Calculated density and band gap of crystals that contain oxygen

Calculations with SCAN in VASP 6.6.1 give the density and band gap for each of the 7 crystals that contain oxygen in the table.

| crystal | density (g/cm³) | band gap (eV) |
|---|---|---|
| TiSiO4 (F-43m) | 1.9 | 4.58 |
| CsMo2BiO8 (P-3m1) | 4.2 | 3.83 |
| ZrTiO4 (I-4m2) | 4.4 | 2.59 |
| Ba2NbSbO6 (P4/mmm) | 6.5 | 0.00 |
| La2YTaO7 (Cmmm) | 6.8 | 3.72 |
| LuSbO4 (P2_12_12) | 8.1 | 2.26 |
| Hf3Nb2O10 (I4/mmm) | 9.3 | 0.00 |

With 9.3 g/cm³, the density of Hf3Nb2O10 is the highest in the table. The density of TiSiO4, 1.9 g/cm³, is the lowest. The band gap mostly runs against the density: crystals with a higher density generally show a smaller band gap. An exception can be seen in LuSbO4 and Ba2NbSbO6. With a density of 8.1 g/cm³ against 6.5 g/cm³, LuSbO4 has the higher density, and still its band gap is larger: 2.26 eV against 0.00 eV for Ba2NbSbO6.